Elastic constant C44, elastic constant C12 and maximum zone-centre phonon frequency without LO shift calculated for crystals of three elements

This table records the calculated elastic constant C44, elastic constant C12 and maximum zone-centre phonon frequency without LO shift for 10 crystals of three elements. All calculations were done with PBEsol in VASP.

| crystal | C44 (GPa) | C12 (GPa) | max. phonon at Γ, no LO shift (cm⁻¹) |
|---|---|---|---|
| Ga2HgSe4 (I-4) | 29.5 | 24 | 254.34 |
| SrMoS4 (I4_1/a) | 12.3 | 31 | 488.86 |
| Cu3AgO2 (R-3m) | 6.2 | 69 | 626.40 |
| Hf3PbB (Pm-3m) | 57.7 | 62 | 610.31 |
| Sc2GaCo (P4/mmm) | 65.5 | 69 | 278.50 |
| Ti2Si3C5 (R3m) | 34.7 | 115 | 844.09 |
| SrBi2O6 (P-31m) | 35.5 | 90 | 558.56 |
| Na3AgO (Pm-3m) | 17.7 | 16 | 342.96 |
| AlB2N3 (P3m1) | 143.2 | 154 | 1158.39 |
| AlFeMo (I4mm) | 160.2 | 126 | 366.33 |

AlFeMo gave the highest elastic constant C44 of all the crystals listed (160.2 GPa), and Cu3AgO2 gave the lowest elastic constant C44 (6.2 GPa). On the whole, the elastic constant C44 was higher where the elastic constant C12 was higher, although the tendency was not strict. Comparing Cu3AgO2 with Ga2HgSe4 went against the tendency: the elastic constant C12 of Cu3AgO2 was higher (69 GPa against 24 GPa), yet its elastic constant C44 was lower (6.2 GPa against 29.5 GPa). The tendency was also broken by Ti2Si3C5 and Sc2GaCo. At 115 GPa, the elastic constant C12 of Ti2Si3C5 was higher than the 69 GPa of Sc2GaCo, but the elastic constant C44 of Ti2Si3C5, at 34.7 GPa, was lower than the 65.5 GPa found for Sc2GaCo. We compared the 3 crystals that contain oxygen with the rest: their mean elastic constant C44 was 19.8 GPa, compared with 71.9 GPa for the others.